For 8 films with (11-20) faces, the table gives the minimum direct gap, ionisation energy, mean nearest-neighbour distance and surface energy, as calculated with PBE in VASP.

```
crystal,crystal structure,film,minimum direct gap (eV),ionisation energy (eV),mean nearest-neighbour distance (Å),surface energy (J/m²)
GaCuSeS(11-20),P3m1,7.9 Å,0.50,5.0,2.3333,0.116
KYS2(11-20),R-3m,8.1 Å,2.53,4.7,2.7666,0.620
ZnSiP2(11-20),P3m1,7.6 Å,1.03,5.2,2.2354,0.454
KNaCl2(11-20),R-3m,8.5 Å,4.37,6.1,2.8205,0.241
Al3GaSb4(11-20),R3m,8.8 Å,1.17,4.8,2.6827,0.505
Zn2Cd2HgS5(11-20),R3m,4.1 Å,2.00,6.0,2.3791,0.212
PbSnS2(11-20),R-3m,4.2 Å,1.61,4.8,2.6619,0.117
SiPbC2(11-20),P6_3mc,3.4 Å,0.66,4.7,1.8762,0.867
```

Mean nearest-neighbour distance and minimum direct gap mostly rise together: a larger mean nearest-neighbour distance usually means a larger minimum direct gap. Counterexample: Al3GaSb4(11-20) and Zn2Cd2HgS5(11-20). Mean nearest-neighbour distance: 2.6827 Å and 2.3791 Å. Minimum direct gap: 1.17 eV and 2.00 eV. So Al3GaSb4(11-20) has the larger mean nearest-neighbour distance and yet the smaller minimum direct gap. The minimum direct gap is largest for KNaCl2(11-20) (4.37 eV) and smallest for GaCuSeS(11-20) (0.50 eV).